For 6 point defects in crystals that contain hydrogen, the maximum gap near the Fermi level and maximum atomic spin moment were calculated with PBE0@PBE in GPAW and collected in the table below. The geometries used here came from an earlier relaxation with PBEsol.

```
crystal    crystal structure                                     defect  max. gap near the Fermi level (eV)  max. spin moment of an atom (μB)
CsPH2O4               P2_1/m  H vacancy (1-fold site), cell of 31 atoms                                 4.9                             0.339
NaBH4               P4_2/nmc               Na vacancy, cell of 23 atoms                                 3.8                             0.075
Sr2H2BrCl               P4mm                H vacancy, cell of 23 atoms                                 3.3                             0.041
BaGaBH2O3             P6_3/m                                   16.7% Ge                                 2.9                             0.129
CsRb3H4                Pm-3m           H interstitial, cell of 33 atoms                                 2.3                             0.029
Sr2MgH6                P-3m1                H vacancy, cell of 26 atoms                                 1.9                             0.036
```

A larger maximum atomic spin moment mostly went together with a larger maximum gap near the Fermi level. Not every crystal followed this tendency. BaGaBH2O3 with 16.7% Ge, with a maximum atomic spin moment of 0.129 μB, had a larger maximum atomic spin moment than the Na vacancy in NaBH4 (0.075 μB), yet its maximum gap near the Fermi level of 2.9 eV was smaller than the 3.8 eV of the Na vacancy in NaBH4.